The table holds 13 films with (100) faces. It lists their density of states near the Fermi level, surface energy and work function. GPAW 26.7.0 with local orbitals was used to compute these with PBE.

<table>
<tr><th>crystal</th><th>crystal structure</th><th>film</th><th>DOS within 0.2 eV of the Fermi level (states/eV per atom)</th><th>surface energy (J/m²)</th><th>work function (eV)</th></tr>
<tr><td>FeCl2(100)</td><td>rutile</td><td>11.9 Å</td><td>0.96</td><td>0.33</td><td>5.1</td></tr>
<tr><td>IrSi(100)</td><td>Pnma</td><td>16.7 Å</td><td>0.53</td><td>2.59</td><td>5.0</td></tr>
<tr><td>AgAu5(100)</td><td>C2/m</td><td>7.2 Å</td><td>0.33</td><td>0.90</td><td>4.8</td></tr>
<tr><td>TiCoSi(100)</td><td>Pnma</td><td>12.2 Å</td><td>0.94</td><td>2.85</td><td>4.8</td></tr>
<tr><td>Pt2SiGe(100)</td><td>Pmn2_1</td><td>5.5 Å</td><td>0.45</td><td>1.33</td><td>4.8</td></tr>
<tr><td>HfPtSi2(100)</td><td>Pmn2_1</td><td>4.1 Å</td><td>0.44</td><td>1.20</td><td>4.5</td></tr>
<tr><td>Ag3Pd(100)</td><td>Pnnm</td><td>10.0 Å</td><td>0.34</td><td>0.94</td><td>4.5</td></tr>
<tr><td>Al2Cu(100)</td><td>I4/mcm</td><td>6.1 Å</td><td>0.41</td><td>1.25</td><td>4.5</td></tr>
<tr><td>Ag3Sn(100)</td><td>Pmmn</td><td>4.9 Å</td><td>0.55</td><td>0.64</td><td>4.4</td></tr>
<tr><td>TiPtSiGe(100)</td><td>Pmn2_1</td><td>5.5 Å</td><td>0.80</td><td>1.55</td><td>4.4</td></tr>
<tr><td>CoCuSi2(100)</td><td>Pmn2_1</td><td>10.2 Å</td><td>0.46</td><td>1.80</td><td>4.4</td></tr>
<tr><td>Al4CuPt(100)</td><td>I422</td><td>6.1 Å</td><td>0.44</td><td>1.32</td><td>4.3</td></tr>
<tr><td>YGa2Pt2(100)</td><td>I4/mmm</td><td>8.3 Å</td><td>0.54</td><td>1.30</td><td>4.2</td></tr>
</table>

The highest density of states near the Fermi level belongs to FeCl2(100), with 0.96 states/eV per atom. The lowest belongs to AgAu5(100), with 0.33 states/eV per atom. Knowing the surface energy does not help to predict the density of states near the Fermi level for these crystals.